### Calculated Poisson's ratio, Young's modulus and elastic constant C12 of crystals of four elements

For 9 crystals of four elements, the Poisson's ratio, Young's modulus and elastic constant C12 were calculated with PET-MAD-S 1.6 using UPET and are given below. The mean atomic mass is not a calculated result but follows from the chemical formula.

| crystal | structure | mean atomic mass (u) | Poisson's ratio | Young's modulus (GPa) | C12 (GPa) |
|---|---|---|---|---|---|
| Cu2HgSnTe4 | I-4 | 120 | 0.34 | 45.7 | 40 |
| LaYMgOs | F-43m | 111 | 0.35 | 54.7 | 44 |
| CuPdSnSb | P3m1 | 103 | 0.34 | 84.3 | 77 |
| TaWSi2Ge2 | P4mm | 94 | 0.17 | 334.8 | 100 |
| CdSnSeS | P4/mmm | 86 | 0.30 | 71.6 | 58 |
| SrCuAgSi | R3m | 72 | 0.28 | 76.2 | 45 |
| Be2SiSnAs4 | I-4 | 58 | 0.22 | 119.1 | 46 |
| Nb2Mo2CN3 | P3m1 | 54 | 0.22 | 444.9 | 157 |
| Sc3AlGa2N6 | P3m1 | 32 | 0.32 | 171.1 | 112 |

With 157 GPa, Nb2Mo2CN3 shows the highest elastic constant C12. Cu2HgSnTe4 shows the lowest, with 40 GPa. A higher Young's modulus mostly goes with a higher elastic constant C12. The trend does not hold for TaWSi2Ge2 and Sc3AlGa2N6. Although the Young's modulus of TaWSi2Ge2 is higher (334.8 GPa versus 171.1 GPa), its elastic constant C12, 100 GPa, is lower than that of Sc3AlGa2N6, 112 GPa.